Change in volume per atom and distance to the site's neighbours of point defects in crystals that contain indium

What follows are calculated change in volume per atom and distance to the site's neighbours for 7 point defects in crystals that contain indium. I did the calculations in VASP at the PBEsol level.

```
crystal,crystal structure,defect,change in volume (%),mean distance to neighbours (Å)
AlIn3N4,Pm,"Ga-doped, cell of 32 atoms",0.5,1.996
GaInN2,P-4m2,"Sn-doped, cell of 32 atoms",2.5,2.095
Al2InN3,P3m1,6.25% Pb,2.6,2.197
Sc2InN3,Immm,"C-doped, +2.4% biaxial strain in the (001) plane, cell of 30 atoms",-0.1,2.296
Ga3InB2P6,P3m1,"Al-doped, cell of 36 atoms",0.1,2.309
AlGaIn4As2P4,C222,"Sn-doped, cell of 24 atoms",1.7,2.727
InSb,wurtzite,"Pb-doped, cell of 36 atoms",1.0,2.950
```

I can't find any clear relation between distance to the site's neighbours and change in volume per atom in this table. I get the largest change in volume per atom for Al2InN3 with 6.25% Pb (2.6 %) and the smallest change in volume per atom for C-doped Sc2InN3 (−0.1 %).